## Comparison of crystals that contain sodium by bulk modulus and shear modulus

The table lists the bulk modulus and shear modulus of 10 crystals that contain sodium, calculated with LDA in VASP.

\begin{tabular}{lrrr}
\hline
crystal & structure & bulk modulus (GPa) & shear modulus (GPa) \\
\hline
NaInO2 & R-3m & 109.8 & 64 \\
NaMoSe3 & cubic perovskite & 79.5 & 23 \\
NaPF4 & R-3m & 77.9 & 15 \\
NaInF4 & R-3m & 77.0 & 33 \\
NaAsF4 & R-3m & 74.9 & 28 \\
NaSbF4 & R-3m & 63.1 & 28 \\
NaAlGe & half-Heusler & 52.5 & 37 \\
Cs2NaScF6 & Fm-3m & 51.9 & 27 \\
NaLi3H4 & Pm-3m & 35.7 & 37 \\
Na2Se & antifluorite & 28.7 & 17 \\
\hline
\end{tabular}

Across the table, the bulk modulus varies without evident dependence on the shear modulus. Among these crystals, the shear modulus is highest for NaInO2 (64 GPa) and lowest for NaPF4 (15 GPa).